Listed below are the calculated outward shift of the neighbours and maximum shift of a host atom of 8 point defects in crystals that contain silicon. The calculations were done with GFN1-xTB in tblite.

| crystal | crystal structure | defect | mean outward shift of neighbours (Å) | max. shift of a host atom (Å) |
|---|---|---|---|---|
| Si2Ge3Sn | P3m1 | Si-on-Ge antisite (next to 1 Si and 3 Sn), cell of 24 atoms | 0.0 | 0.076 |
| SiGe5 | R3 | Si vacancy (site 1 of 2), cell of 23 atoms | -0.1 | 0.147 |
| Si7Ge3Sn2 | P3m1 | Ge-on-Si antisite (site 7 of 7), cell of 36 atoms | 0.0 | 0.076 |
| Si7GeSn2 | R3m | Ge-on-Sn antisite (next to 1 Ge and 3 Si), cell of 30 atoms | -0.1 | 0.472 |
| Si4SnC5 | R3m | Sn-on-Si antisite (site 3 of 4), cell of 40 atoms | 0.2 | 0.181 |
| Si3Sn | Pmn2_1 | Si vacancy (next to 4 Si), cell of 31 atoms | -0.6 | 2.532 |
| Si2Ge5Sn | P3m1 | Si vacancy (next to 1 Ge and 3 Sn), cell of 31 atoms | -0.6 | 0.636 |
| SiGe2Sn | P3m1 | Ge-on-Sn antisite (site 2 of 3), cell of 36 atoms | -0.2 | 0.235 |

In most cases, a larger maximum shift of a host atom goes together with a smaller outward shift of the neighbours. A comparison of the Sn-on-Si antisite in Si4SnC5 with the Si-on-Ge antisite in Si2Ge3Sn runs against this tendency: the Sn-on-Si antisite in Si4SnC5 has a larger maximum shift of a host atom (0.181 Å against 0.076 Å), and yet its outward shift of the neighbours, 0.2 Å, is larger than the 0.0 Å of the Si-on-Ge antisite in Si2Ge3Sn.